On the shear modulus and elastic constant C33 of crystals that contain arsenic

In the table that follows, 10 crystals that contain arsenic are listed together with their shear modulus and elastic constant C33, as calculated with PBEsol in VASP.

```
crystal,shear modulus (GPa),C33 (GPa)
BiAsO4 (I4_1/a),47,183
B4AsPN2 (P-42m),194,474
Al4GaAs5 (I-4),40,107
CaMg2AsN (P4/mmm),65,162
RbSnAs (P6_3mc),17,43
In5Sb3As2 (R3m),21,85
Al2SbAs (R3m),33,120
In4SbAsP2 (P-4m2),26,80
In5Sb2As3 (I-4m2),23,69
LiAsCl6 (R-3),8,41
```

- In general, a higher elastic constant C33 is accompanied by a higher shear modulus, although the relation is not strict.
- An exception is provided by BiAsO4 and CaMg2AsN. The elastic constant C33 is higher for BiAsO4, at 183 GPa compared with 162 GPa, yet the shear modulus of BiAsO4 is lower, at 47 GPa compared with 65 GPa.
- Among the crystals listed, B4AsPN2 has the highest elastic constant C33, at 474 GPa, whereas the lowest elastic constant C33, 41 GPa, belongs to LiAsCl6.